For 13 crystals that contain silver, the table gives the mean nearest-neighbour distance and elastic constant C11 as calculated with optB88-vdW in CP2K.

```
crystal            mean nearest-neighbour distance (Å)  C11 (GPa)
YAg (CsCl type)                                   3.15     101.37
Ag3P (ReO3 type)                                  2.43     112.18
Sc2AgAu (Heusler)                                 2.94     128.54
LaAgO2 (R-3m)                                     2.17     142.57
LaAg (CsCl type)                                  3.33      62.27
CdAg (CsCl type)                                  2.95      74.25
InAgO2 (R-3m)                                     2.14     161.27
AgAsN2 (I-42d)                                    1.98     170.33
LiAgCl2 (R3m)                                     2.42      27.63
ScAg (CsCl type)                                  2.97     108.91
AgBiO2 (R-3m)                                     2.18     111.40
ScAgO2 (R-3m)                                     2.11     207.69
GaAgO2 (R-3m)                                     2.05     226.52
```

In most cases, a crystal whose elastic constant C11 is higher has a smaller mean nearest-neighbour distance. ScAg and LiAgCl2 run against this tendency. ScAg has the higher elastic constant C11, 108.91 GPa against 27.63 GPa, but its mean nearest-neighbour distance, 2.97 Å, is larger than the 2.42 Å of LiAgCl2. Likewise, Sc2AgAu has a higher elastic constant C11 than AgBiO2 (128.54 GPa vs. 111.40 GPa) and nevertheless a larger mean nearest-neighbour distance (2.94 Å vs. 2.18 Å). In the table, GaAgO2 has the highest elastic constant C11, at 226.52 GPa, and LiAgCl2 has the lowest elastic constant C11, at 27.63 GPa.